### Crystals of space group R3 that contain silicon: mean nearest-neighbour distance and density

For 13 crystals of space group R3 that contain silicon we ran LDA calculations in GPAW. The table shows the resulting mean nearest-neighbour distance and density.

| crystal | mean nearest-neighbour distance (Å) | density (g/cm³) |
|---|---|---|
| Si3Ge3N8 | 1.76 | 4.8 |
| Fe4Si3Ge | 2.27 | 7.3 |
| Ru4Si3Ge | 2.38 | 9.0 |
| Zn2SiSnO6 | 1.85 | 6.5 |
| Ir4Si3Ge | 2.46 | 14.5 |
| Mn3FeSi4 | 2.24 | 6.4 |
| Ni4Si3Ge | 2.34 | 7.2 |
| MnCr3Si4 | 2.27 | 5.9 |
| Mg2SiGeO6 | 1.84 | 4.5 |
| MgSi2GeO6 | 1.80 | 3.7 |
| ZnCdSiGeO6 | 1.86 | 6.3 |
| Ti4Si3Ge | 2.56 | 4.9 |
| Co4Si3Ge | 2.30 | 7.6 |

Ir4Si3Ge comes out on top in density, at 14.5 g/cm³, while MgSi2GeO6 sits at the bottom with 3.7 g/cm³. Crystals with a larger mean nearest-neighbour distance tend to have a higher density as well, though not in every case. An example that breaks the pattern: Ti4Si3Ge (mean nearest-neighbour distance 2.56 Å, density 4.9 g/cm³) and Fe4Si3Ge (mean nearest-neighbour distance 2.27 Å, density 7.3 g/cm³). Although the mean nearest-neighbour distance of Ti4Si3Ge is larger, its density is lower.